## Values of mean nearest-neighbour distance, density and formation energy for crystals that contain barium

Calculations with MACE-MPA-0 in MACE 0.3.16 gave mean nearest-neighbour distance, density and formation energy for 11 crystals that contain barium. The table collects the results. Unlike the other columns, the mean atomic mass follows directly from the formula.

```
crystal	structure	mean nearest-neighbour distance (Å)	mean atomic mass (u)	density (g/cm³)	formation energy (eV/atom)
BaMgB8	Pmn2_1	1.885	24.8	3.82	0.02
BaCaTi2O6	R3m	2.025	36.9	4.82	-3.22
Ba2Zr7O16	R-3	2.167	46.8	5.70	-3.44
BaLiCuO2	P-4m2	1.999	48.0	4.79	-1.72
Ba2AlSbO6	P4/mmm	2.158	51.9	6.45	-2.52
Ba3Nb2O8	R-3m	2.058	55.8	5.05	-3.00
Ba4HfTi2SnO12	Amm2	2.154	56.7	6.69	-3.08
BaSr3Hf4O12	Im-3m	2.249	65.3	7.55	-3.52
Ba4Hf3NbO12	Im-3m	2.264	68.5	7.70	-3.37
Ba2LaAu3O6	P4/mmm	2.260	91.7	8.36	-1.69
BaPd2As2	I4/mmm	2.771	100.0	7.67	-0.76
```

- The table shows a tendency. As the density grows, the mean nearest-neighbour distance mostly grows as well.
- The tendency fails for Ba4HfTi2SnO12 and Ba2Zr7O16. The density is 6.69 g/cm³ for Ba4HfTi2SnO12 and 5.70 g/cm³ for Ba2Zr7O16. The mean nearest-neighbour distance is 2.154 Å for Ba4HfTi2SnO12 and 2.167 Å for Ba2Zr7O16, so that of Ba4HfTi2SnO12 is smaller.
- The tendency also fails for Ba2LaAu3O6 and BaPd2As2. Ba2LaAu3O6 has the higher density, with 8.36 g/cm³ compared with 7.67 g/cm³. Its mean nearest-neighbour distance of 2.260 Å is nonetheless smaller than the value of 2.771 Å for BaPd2As2.
- For BaSr3Hf4O12 the density is 7.55 g/cm³, close to the 7.67 g/cm³ of BaPd2As2. The mean nearest-neighbour distance of BaSr3Hf4O12, 2.249 Å, differs clearly from the 2.771 Å of BaPd2As2.
- The mean nearest-neighbour distance ranges from 1.885 Å for BaMgB8 to 2.771 Å for BaPd2As2.